Calculations with PBEsol in ABINIT 10.8.3 yield the densities of states near the Fermi level of the 11 crystals of space group C2/m in the table. The mean atomic mass comes from the formula, not from the calculations.

```
crystal  mean atomic mass (u)  DOS within 0.2 eV of the Fermi level (states/eV per atom)
BiSbTe3                142.71                                                      0.122
WN                      98.92                                                      0.200
AlNi                    42.84                                                      0.381
NbWMo2                 117.16                                                      0.451
AgAuPt2                173.75                                                      0.492
Li4Mg                   10.41                                                      0.503
Bi                     208.98                                                      0.545
W2Mo5                  121.06                                                      0.566
TaNbMo2                116.44                                                      0.654
VBiTe4                 128.39                                                      0.826
TiNbMo2                 83.17                                                      1.091
```

At the extremes of density of states near the Fermi level stand TiNbMo2 with 1.091 states/eV per atom and BiSbTe3 with 0.122 states/eV per atom. No clear relation between density of states near the Fermi level and mean atomic mass emerges from the table. Averaged over the 3 crystals that contain niobium, the density of states near the Fermi level is 0.732 states/eV per atom, against 0.454 states/eV per atom for the rest.